# Computed net spin moments per atom of crystals that contain oxygen

The net spin moments per atom given here for 8 crystals that contain oxygen came from PBEsol calculations run in Quantum ESPRESSO. Mean atomic masses were taken from the formulas, not from the calculations.

| crystal | structure | net moment per atom (μB) | mean atomic mass (u) |
|---|---|---|---|
| TiCu2SnO6 | R3 | 0.200 | 39 |
| NiSnBi2O6 | R3 | 0.200 | 69 |
| HfV3O8 | Pm | 0.250 | 38 |
| Cu4SiSnO8 | I-4 | 0.251 | 38 |
| TiCo2BiO6 | R3 | 0.300 | 47 |
| LiLa2FeO6 | R-3 | 0.300 | 44 |
| LiFeAs2O7 | C2 | 0.455 | 30 |
| MnPbO4 | Cmmm | 0.500 | 54 |

The 3 crystals that contain tin averaged 0.217 μB in net spin moment per atom, while all other crystals averaged 0.361 μB. No clear connection between the net spin moment per atom and the mean atomic mass appeared in these data.